Below are ionisation energy, electron affinity and band gap of 9 single layers. All values come from r2SCAN calculations in the unnamed code. Structural relaxation preceded these calculations and was done with rVV10.

| crystal | ionisation energy (eV) | electron affinity (eV) | band gap (eV) |
|---|---|---|---|
| Al2Ge2Se5 | 5.489 | 5.2 | 0.3 |
| FeClO | 6.963 | 6.4 | 0.5 |
| PdS2 | 5.811 | 4.5 | 1.3 |
| Sc2TeSe2 | 6.044 | 4.6 | 1.4 |
| AlB3P4 | 5.495 | 4.9 | 0.6 |
| Ge2BrN | 5.708 | 4.4 | 1.3 |
| FePTe3 | 5.099 | 4.8 | 0.3 |
| BAs | 5.155 | 4.1 | 1.0 |
| SnS2 | 7.155 | 5.3 | 1.8 |

In most cases, the ionisation energy increases as the band gap does. An exception: the band gap of Ge2BrN is larger than that of FeClO (1.3 eV against 0.5 eV), whereas its ionisation energy is lower (5.708 eV against 6.963 eV). Of the crystals listed, SnS2 has the highest ionisation energy (7.155 eV) and FePTe3 the lowest ionisation energy (5.099 eV).